### Bulk modulus and maximum zone-centre phonon frequency without LO shift of crystals that contain lead

Table 1 lists the bulk modulus and maximum zone-centre phonon frequency without LO shift of 10 crystals that contain lead. I calculated all values with r2SCAN in the unnamed code.

\begin{tabular}{lrrr}
\hline
crystal & structure & bulk modulus (GPa) & max. phonon at Γ, no LO shift (cm⁻¹) \\
\hline
CdPbAs2 & I-42d & 48.84 & 199 \\
SiPbC2 & P3m1 & 147.30 & 805 \\
NbInPb2O6 & Amm2 & 96.24 & 744 \\
ScTaPb2O6 & Amm2 & 116.52 & 750 \\
Ba3Hf2PbO9 & P4/mmm & 154.78 & 727 \\
SnPbO3 & cubic perovskite & 171.24 & 684 \\
LaScPb & I4/mmm & 56.82 & 201 \\
RbPbI3 & cubic perovskite & 16.58 & 68 \\
TaAlPb2O6 & Fm-3m & 191.76 & 833 \\
Ba2SnPbO6 & Fm-3m & 124.63 & 713 \\
\hline
\end{tabular}

I find the highest bulk modulus for TaAlPb2O6 (191.76 GPa) and the lowest bulk modulus for RbPbI3 (16.58 GPa). As a rule, though not without exception, a crystal with a higher maximum zone-centre phonon frequency without LO shift also has a higher bulk modulus here. The trend breaks down for ScTaPb2O6 relative to SnPbO3. Its maximum zone-centre phonon frequency without LO shift is higher, at 750 cm⁻¹ against 684 cm⁻¹, but its bulk modulus is lower, at 116.52 GPa against 171.24 GPa. Splitting the table, the 6 crystals that contain oxygen average 142.53 GPa in bulk modulus, while the others average 67.39 GPa.